**Crystals of space group R3m that contain tellurium: elastic constant C13, density and shear modulus**

The following table contains calculated values of elastic constant C13, density and shear modulus for 15 crystals of space group R3m that contain tellurium. The calculations were carried out in UPET 0.3.1 with PET-MAD-S 1.6.

| crystal | C13 (GPa) | density (g/cm³) | shear modulus (GPa) |
|---|---|---|---|
| Re3WTe4S4 | 43.8 | 8.878 | 35.2 |
| MgPb3Te2Se2 | 32.8 | 7.321 | 20.6 |
| MgPbTeSe | 31.2 | 6.552 | 23.9 |
| NaBiTeSe | 20.0 | 6.062 | 18.6 |
| GeSnTeSe | 20.6 | 5.801 | 18.3 |
| Mg3PbTe2Se2 | 32.3 | 5.641 | 30.2 |
| BeCd4Te5 | 27.8 | 5.582 | 13.8 |
| Ge4TeSe3 | 24.5 | 5.367 | 16.7 |
| Mg2Cd2HgTe5 | 26.1 | 5.325 | 10.1 |
| Mg2ZnHgTe4 | 24.6 | 5.217 | 14.6 |
| NaSbTeSe | 19.5 | 5.039 | 17.2 |
| Ge4Te3SeS4 | 18.5 | 5.030 | 12.3 |
| Zn5TeSe2S2 | 35.4 | 4.981 | 30.1 |
| NaAsTeSe | 21.9 | 4.856 | 13.5 |
| TiSn3TeS7 | 28.4 | 4.334 | 25.9 |

The highest shear modulus in the table is found for Re3WTe4S4 (35.2 GPa), and the lowest shear modulus for Mg2Cd2HgTe5 (10.1 GPa). In general, the elastic constant C13 tends to be higher where the shear modulus is higher. This is a tendency, not a strict rule. Not all crystals follow the trend, as NaSbTeSe and Mg2Cd2HgTe5 show. The shear modulus is higher for NaSbTeSe (17.2 GPa versus 10.1 GPa), but the elastic constant C13 of NaSbTeSe, 19.5 GPa, is lower than that of Mg2Cd2HgTe5, 26.1 GPa. A second case of this kind is given by NaBiTeSe and BeCd4Te5. The shear modulus is 18.6 GPa for NaBiTeSe and 13.8 GPa for BeCd4Te5, so it is higher for NaBiTeSe. The elastic constant C13, however, is 20.0 GPa for NaBiTeSe and 27.8 GPa for BeCd4Te5, which means that it is lower for NaBiTeSe.